Table of calculated band gap, density and mean nearest-neighbour distance: crystals that contain zinc

This table gives calculated values, not measured ones: the band gap, density and mean nearest-neighbour distance of 13 crystals that contain zinc, obtained with PBE in Quantum ESPRESSO 7.5.

| crystal | band gap (eV) | density (g/cm³) | mean nearest-neighbour distance (Å) |
|---|---|---|---|
| LaZnAg (P-6m2) | 0.00 | 7.242 | 2.930 |
| TaZnSb2 (R3m) | 0.00 | 6.706 | 2.673 |
| Zn3Cd2O5 (R3m) | 0.00 | 5.930 | 2.028 |
| La4Zn8AsP3C4 (I4mm) | 0.00 | 5.731 | 2.291 |
| SrZnSbF (P4/nmm) | 0.00 | 5.463 | 2.645 |
| MnZnCd2Te4 (Cm) | 0.59 | 5.312 | 2.743 |
| MgZn5Sb4 (P-42m) | 0.00 | 5.294 | 2.751 |
| SrZnAsF (P4/nmm) | 0.71 | 5.210 | 2.548 |
| Zn4SO3 (P-43m) | 0.45 | 5.073 | 2.063 |
| Zn4CdS5 (I-4m2) | 1.68 | 4.177 | 2.381 |
| Na4MgZnSi2O8 (P1) | 3.45 | 2.904 | 1.857 |
| Li6ZnO4 (P4_2/nmc) | 3.63 | 2.813 | 1.942 |
| Mg5ZnO6 (P-4m2) | 2.46 | 2.624 | 1.988 |

Where the density is higher, the band gap is mostly smaller. Counter to this tendency, the band gap of MnZnCd2Te4 (0.59 eV) is larger than that of MgZn5Sb4 (0.00 eV), even though the density of MnZnCd2Te4 is higher (5.312 g/cm³ vs 5.294 g/cm³).

The density ranges from 2.624 g/cm³ for Mg5ZnO6 to 7.242 g/cm³ for LaZnAg. Averaged over the 5 crystals that contain oxygen, the density is 3.869 g/cm³, compared with 5.642 g/cm³ for the rest.